**Calculated density of states near the Fermi level, density and mean nearest-neighbour distance for crystals that contain vanadium**

For 12 crystals that contain vanadium we calculated the density of states near the Fermi level, density and mean nearest-neighbour distance with PBEsol, using CP2K 2026.2, and the results are collected in the following table.

| crystal | structure | DOS within 0.2 eV of the Fermi level (states/eV per atom) | density (g/cm³) | mean nearest-neighbour distance (Å) |
|---|---|---|---|---|
| VWO5 | I4mm | 0.31 | 4.6 | 1.817 |
| VGe3 | Pm-3n | 0.55 | 6.8 | 2.619 |
| TiVSi2 | Cmmm | 0.63 | 4.8 | 2.507 |
| VWC | I-4m2 | 0.66 | 11.8 | 2.003 |
| ZrVN2 | R-3m | 0.48 | 6.9 | 2.143 |
| VC | rock salt | 0.54 | 5.9 | 2.064 |
| Ti2TaVSi4 | Pmmm | 0.54 | 6.4 | 2.536 |
| TaVWN3 | Amm2 | 0.40 | 13.1 | 2.136 |
| VAl | WC type | 0.70 | 4.6 | 2.701 |
| ZrV2 | cubic Laves | 1.86 | 6.6 | 2.726 |
| V6GePb | P-6m2 | 1.27 | 8.3 | 2.598 |
| VSi3 | Pm-3n | 0.55 | 4.2 | 2.437 |

Of the crystals in the table, ZrV2 has the highest density of states near the Fermi level, at 1.86 states/eV per atom, and VWO5 has the lowest density of states near the Fermi level, at 0.31 states/eV per atom. As a rule of thumb for this table, the density of states near the Fermi level is higher in crystals whose mean nearest-neighbour distance is larger. The tendency does not hold everywhere. Compare Ti2TaVSi4 and VWC: the mean nearest-neighbour distance is 2.536 Å for Ti2TaVSi4 and 2.003 Å for VWC, while the density of states near the Fermi level is 0.54 states/eV per atom for Ti2TaVSi4 and 0.66 states/eV per atom for VWC, so the density of states near the Fermi level of Ti2TaVSi4 is lower.